Minimum direct gaps of crystals that contain carbon: calculated values

The minimum direct gaps of 12 crystals that contain carbon have been calculated with LDA, using ABINIT. The results are collected in the following table. Prior to these calculations, all structures were relaxed with r2SCAN. The values of mean atomic mass were obtained from the formula, not from the calculations.

```
crystal	structure	minimum direct gap (eV)	mean atomic mass (u)
SiC	wurtzite	3.90	20
ZrSiC2	R3m	0.97	36
Zr2CN4	P-3m1	2.24	36
Al2CS	P-4m2	1.35	25
TiSiC2	P3m1	1.31	25
SiC	P3m1	3.07	20
Cs2PtC2	P-3m1	1.23	97
Si7C	I-42m	0.31	26
TiSiC2	R3m	1.32	25
Ti2CN4	P-3m1	1.35	23
Na2PtC2	P-3m1	0.31	53
K2PtC2	P-3m1	0.92	59
```

Crystals with a higher mean atomic mass tend to have a smaller minimum direct gap. One exception is given by Zr2CN4, whose mean atomic mass (36 u) is higher than that of TiSiC2 (P3m1) (25 u) while its minimum direct gap (2.24 eV) is larger than that of TiSiC2 (P3m1) (1.31 eV). A deviation of the same kind is observed for Cs2PtC2 relative to Si7C. The mean atomic mass of Cs2PtC2 is higher, at 97 u against 26 u, but a larger minimum direct gap is obtained for it (1.23 eV against 0.31 eV). For the 3 entries that contain platinum, the mean minimum direct gap comes to 0.82 eV. The other entries give a mean of 1.76 eV.